# Crystals of space group P-6m2: formation energy, mean nearest-neighbour distance and density of states near the Fermi level

Below are 7 crystals of space group P-6m2. For each, formation energy, mean nearest-neighbour distance and density of states near the Fermi level were computed with PBE in GPAW 26.7.0.

\begin{tabular}{lrrr}
\hline
crystal & formation energy (eV/atom) & mean nearest-neighbour distance (Å) & DOS within 0.2 eV of the Fermi level (states/eV per atom) \\
\hline
BaSrZr2Te6 & -1.10 & 3.10 & 0.4 \\
TaNb4CN4 & -0.99 & 2.22 & 0.3 \\
HfTaNb2C4 & -0.54 & 2.16 & 0.3 \\
Ta2NbC3 & -0.23 & 2.27 & 0.8 \\
WMoC2 & -0.21 & 2.20 & 0.2 \\
GaIr2Bi & 0.00 & 2.64 & 0.4 \\
KBa6Sc & 0.23 & 4.22 & 2.0 \\
\hline
\end{tabular}

Density of states near the Fermi level and mean nearest-neighbour distance go together, as a rule. A higher density of states near the Fermi level mostly comes with a larger mean nearest-neighbour distance. Ta2NbC3 and BaSrZr2Te6 go against this. Ta2NbC3 has the higher density of states near the Fermi level (0.8 states/eV per atom against 0.4 states/eV per atom) but the smaller mean nearest-neighbour distance (2.27 Å against 3.10 Å). The largest mean nearest-neighbour distance belongs to KBa6Sc (4.22 Å), and the smallest mean nearest-neighbour distance to HfTaNb2C4 (2.16 Å).